### Calculated formation energy, maximum zone-centre phonon frequency without LO shift and minimum optical phonon frequency across crystals of space group P-6m2 that contain phosphorus

Here we have 11 crystals of space group P-6m2 that contain phosphorus. Their formation energy, maximum zone-centre phonon frequency without LO shift and minimum optical phonon frequency were computed with PET-OMAD-S, using UPET 0.3.1.

| crystal | formation energy (eV/atom) | max. phonon at Γ, no LO shift (cm⁻¹) | min. optical phonon at Γ (cm⁻¹) |
|---|---|---|---|
| Y2TlP3 | -0.8001 | 275.1 | 55 |
| RbBa2PCl2 | -1.6871 | 276.0 | 41 |
| Y2AuP3 | -0.8308 | 276.6 | -32 |
| Y2GaP3 | -0.9175 | 292.4 | 28 |
| Cd4P2Se | -0.0858 | 341.8 | -67 |
| Zn3TlAs2P | -0.0156 | 358.3 | -53 |
| YZn3As2P | -0.3255 | 385.0 | 29 |
| Zn3AlAs2P | -0.0332 | 390.9 | -69 |
| Cu3AsP | 0.2042 | 425.6 | -119 |
| Al4PS3N | -0.4422 | 511.8 | -234 |
| AlGaPN | 0.0108 | 578.1 | -362 |

As a rule, crystals with a higher formation energy here also have a higher maximum zone-centre phonon frequency without LO shift, though not every pair follows it. The tendency does not hold for Zn3TlAs2P compared with Al4PS3N. Although the formation energy of Zn3TlAs2P is higher, at -0.0156 eV/atom against -0.4422 eV/atom, its maximum zone-centre phonon frequency without LO shift of 358.3 cm⁻¹ is lower than the 511.8 cm⁻¹ of Al4PS3N. A mean formation energy of -0.0425 eV/atom holds for the 4 crystals that contain arsenic, while the rest average -0.6790 eV/atom. At one end of the formation energy range we find Cu3AsP with 0.2042 eV/atom, and at the other end RbBa2PCl2 with -1.6871 eV/atom. Whenever you see a negative value among the phonon frequencies here, read it as an imaginary frequency. That is the sign that the structure is unstable in this form. Calculations of this kind don't tell us whether all of these crystals can be made. Some of them exist only on paper.